Results: Debye temperature and volume per atom of crystals that contain selenium

This page collects the Debye temperature and volume per atom of 19 crystals that contain selenium, as calculated with PET-OMat-S in UPET.

| crystal | structure | elastic Debye temperature (K) | volume per atom (Å³) |
|---|---|---|---|
| Li2Cr3SeO8 | R-3m | 608.5 | 10.823 |
| V2SeS | P-6m2 | 504.2 | 14.498 |
| Zn4Be2Te2Se3S | Cm | 283.6 | 22.810 |
| Mg3Zn3TeSe3S2 | P31m | 259.8 | 25.013 |
| Mg3CdSe2S2 | Cmm2 | 256.8 | 25.678 |
| Zn4TeSe3 | P-43m | 253.5 | 25.085 |
| AlAgSeS | Cc | 240.2 | 23.345 |
| MgCdSeS | Cm | 232.1 | 26.462 |
| Ba3SeS2 | P-3m1 | 231.1 | 34.852 |
| NaBiSe2 | Fd-3m | 207.6 | 27.508 |
| CdAg2SiSe2S2 | C2 | 206.3 | 24.515 |
| Cd3SeS2 | I-4m2 | 206.1 | 27.356 |
| Cd6TeSe3S2 | P2 | 204.6 | 26.248 |
| Zn2SnTe2Se | P-3m1 | 200.3 | 24.991 |
| SnPb2Se2S | Immm | 198.4 | 28.393 |
| Pb4TeSeS2 | Cmmm | 183.9 | 30.015 |
| Ag2HgSiTeSe3 | Cm | 169.7 | 28.079 |
| GaIn3Hg2Se8 | C2 | 167.6 | 29.908 |
| Y3Au3Se5S | R3 | 145.6 | 27.366 |

- Li2Cr3SeO8 has the highest Debye temperature in the table, at 608.5 K, while Y3Au3Se5S has the lowest Debye temperature, at 145.6 K.
- On the whole, crystals with a higher Debye temperature have a smaller volume per atom, though the trend is not strict.
- Comparing Ba3SeS2 and Y3Au3Se5S shows an exception. The Debye temperature is higher for Ba3SeS2 (231.1 K) than for Y3Au3Se5S (145.6 K). The volume per atom, however, is larger for Ba3SeS2 (34.852 Å³) than for Y3Au3Se5S (27.366 Å³).